Using VASP with PBEsol, the basal-plane Drude plasma energy and volume per atom were calculated for 10 crystals that contain silver. The table shows the results.

```
crystal,structure,basal-plane Drude plasma energy (eV),volume per atom (Å³)
AgSn,P-3m1,9.309,21.4
Hf2Ag,I4/mmm,3.686,19.8
AlAg,P4/mmm,8.370,16.2
InNi3AgBi,P3m1,4.988,15.3
AgRh,P4/mmm,7.014,15.1
AlCoAg2,P3m1,5.323,14.6
Ag2F,CdI2 type,5.468,14.3
AgRh2Ru,P3m1,6.451,14.2
FeAg,P4/mmm,6.712,14.2
CuAgIrRu,P3m1,6.710,14.0
```

In this table, no clear link between the basal-plane Drude plasma energy and the volume per atom can be seen.